Below: densities of states near the Fermi level for 14 crystals that contain silicon, as calculated with SCAN in VASP 6.6.1. Before these runs, the structures had been relaxed using r2SCAN. Unlike the other columns, the mean atomic mass followed directly from the formula.

<table>
<tr><th>crystal</th><th>structure</th><th>mean atomic mass (u)</th><th>DOS within 0.2 eV of the Fermi level (states/eV per atom)</th></tr>
<tr><td>Y2Re4SiGeC2</td><td>Amm2</td><td>104.7</td><td>0.47</td></tr>
<tr><td>W2SiC</td><td>R-3m</td><td>101.9</td><td>0.52</td></tr>
<tr><td>WSiGe</td><td>Fdd2</td><td>94.9</td><td>0.35</td></tr>
<tr><td>PdPtSi2</td><td>Pmn2_1</td><td>89.4</td><td>0.25</td></tr>
<tr><td>HfCoPdSi2</td><td>Cmme</td><td>80.0</td><td>0.51</td></tr>
<tr><td>Si3Ge3Pb2C2</td><td>R3m</td><td>74.1</td><td>0.18</td></tr>
<tr><td>HfNiSi2</td><td>Pmn2_1</td><td>73.3</td><td>0.26</td></tr>
<tr><td>ZrNiSi2</td><td>Pmn2_1</td><td>51.5</td><td>0.27</td></tr>
<tr><td>GaSi</td><td>rock salt</td><td>48.9</td><td>0.40</td></tr>
<tr><td>Si3Sn2C3</td><td>Cm</td><td>44.7</td><td>0.10</td></tr>
<tr><td>NiSi</td><td>Pnma</td><td>43.4</td><td>0.24</td></tr>
<tr><td>NbSiC2</td><td>P3m1</td><td>36.3</td><td>0.20</td></tr>
<tr><td>Si5GeC4</td><td>Imm2</td><td>26.1</td><td>0.07</td></tr>
<tr><td>Si3C</td><td>C2/m</td><td>24.1</td><td>0.07</td></tr>
</table>

The table showed a tendency for the mean atomic mass to be higher in crystals whose density of states near the Fermi level was higher. Against this tendency, the mean atomic mass of GaSi (48.9 u) was lower than that of PdPtSi2 (89.4 u), even though GaSi had the higher density of states near the Fermi level (0.40 states/eV per atom against 0.25 states/eV per atom). Another exception was found for HfCoPdSi2 and WSiGe. HfCoPdSi2 showed a higher density of states near the Fermi level than WSiGe, 0.51 states/eV per atom against 0.35 states/eV per atom, while its mean atomic mass was lower, 80.0 u against 94.9 u. Not all of these crystals have necessarily been made. Some exist only on paper, and the calculations did not decide the question.